Crystals that contain nitrogen compared by density, bulk modulus and elastic constant C33

This memo covers 11 crystals that contain nitrogen. Their density, bulk modulus and elastic constant C33 come from PET-OMAD-S calculations run in UPET and are given in the table that follows.

```
crystal,structure,density (g/cm³),bulk modulus (GPa),C33 (GPa)
Al3P3N8,R-3m,4.1,277,693.37
HfTiVN3,P-3m1,9.1,273,410.78
AlGaB2N4,R3m,4.3,249,657.32
Zr2VCN2,I4mm,6.8,238,513.52
Zr3Ge3N8,R-3m,6.1,208,409.54
YSc2InN4,R3m,5.9,184,351.04
Y2ScInN4,R3m,6.3,174,319.25
Al3In3PN5,P3m1,5.2,133,225.84
InBAsN,R3m,6.0,116,273.81
RbN3,P4/mmm,2.8,20,65.82
RbN2,I4/mmm,2.9,17,92.96
```

The bulk modulus spans a range from 17 GPa for RbN2 up to 277 GPa for Al3P3N8. The table shows a positive tendency between bulk modulus and elastic constant C33. A higher bulk modulus mostly comes with a higher elastic constant C33. A counterexample: HfTiVN3 (bulk modulus 273 GPa, elastic constant C33 410.78 GPa) and AlGaB2N4 (bulk modulus 249 GPa, elastic constant C33 657.32 GPa). The bulk modulus of HfTiVN3 is higher, yet its elastic constant C33 is lower. Al3P3N8 and HfTiVN3 are close in bulk modulus, at 277 GPa and 273 GPa, while their elastic constant C33 differs noticeably: 693.37 GPa for Al3P3N8, 410.78 GPa for HfTiVN3.